The lattice parameter a, maximum zone-centre phonon frequency without LO shift and minimum optical phonon frequency of crystals with the wurtzite structure

For 8 crystals with the wurtzite structure, the lattice parameter a, maximum zone-centre phonon frequency without LO shift and minimum optical phonon frequency were calculated with MACE-MPA-0, using MACE 0.3.16, and are collected in the table below.

```
crystal  a (Å)  max. phonon at Γ, no LO shift (cm⁻¹)  min. optical phonon at Γ (cm⁻¹)
GePb      4.49                                161.49                             28.7
ZnTe      4.39                                166.75                             42.1
MgTe      4.60                                241.29                             36.5
MgSe      4.26                                262.26                             59.3
MgS       4.07                                315.33                             94.3
CuO       3.22                                428.79                             58.0
MgO       3.29                                513.37                            179.7
AgH       3.18                                960.09                             59.8
```

There is a general trend in the table. When the maximum zone-centre phonon frequency without LO shift is higher, the lattice parameter a is in most cases smaller. An exception can be seen in MgTe and GePb. With a maximum zone-centre phonon frequency without LO shift of 241.29 cm⁻¹ against 161.49 cm⁻¹, MgTe has the higher maximum zone-centre phonon frequency without LO shift, and still its lattice parameter a is larger: 4.60 Å against 4.49 Å for GePb. Consider MgO 3.29 Å, MgS 4.07 Å, MgSe 4.26 Å, MgTe 4.60 Å. Replacing one element with the next one down its group raises the lattice parameter a at every step. Of the crystals in the table, MgTe has the largest lattice parameter a (4.60 Å) and AgH has the smallest lattice parameter a (3.18 Å).